Table of minimum direct gap, Debye temperature and shear modulus for crystals that contain aluminium

I calculated the minimum direct gap, Debye temperature and shear modulus of 15 crystals that contain aluminium with PBEsol, using Quantum ESPRESSO 7.5, and collect the results in the table below.

| crystal | minimum direct gap (eV) | elastic Debye temperature (K) | shear modulus (GPa) |
|---|---|---|---|
| CaAl2Se4 (I-4) | 2.901 | 227.29 | 15.6 |
| Al2HgS4 (I-4) | 2.125 | 275.17 | 22.3 |
| ZnAl2Se4 (I-4) | 2.183 | 279.73 | 25.8 |
| Al3AsP2 (Imm2) | 1.444 | 470.09 | 43.8 |
| Al2BAsP2 (I-4m2) | 0.673 | 525.19 | 53.6 |
| Al3P2N (I-4m2) | 0.795 | 591.49 | 54.2 |
| YAl2InN4 (I-4) | 2.171 | 483.89 | 57.8 |
| AlGa2P2N (Cm) | 0.414 | 499.67 | 59.8 |
| Sr3Al2O6 (I4/mmm) | 2.282 | 550.55 | 73.8 |
| AlGaIn2N4 (P-42m) | 0.787 | 498.82 | 75.9 |
| Al2CO (P-4m2) | 1.210 | 813.13 | 92.3 |
| ScAlGa2O6 (R-3) | 3.843 | 683.58 | 100.1 |
| GaAl3N4 (P-43m) | 3.322 | 803.98 | 115.0 |
| Al3InO6 (R3) | 3.765 | 746.36 | 116.2 |
| AlN (NiAs type) | 5.090 | 1100.13 | 186.9 |

I observe a general tendency for the shear modulus to be higher in crystals whose Debye temperature is higher, with some exceptions. This does not hold for Al3P2N and AlGaIn2N4. Although Al3P2N has the higher Debye temperature (591.49 K against 498.82 K), its shear modulus (54.2 GPa) is lower than that of AlGaIn2N4 (75.9 GPa). Of the crystals in the table, AlN has the highest shear modulus, 186.9 GPa, and CaAl2Se4 has the lowest, 15.6 GPa.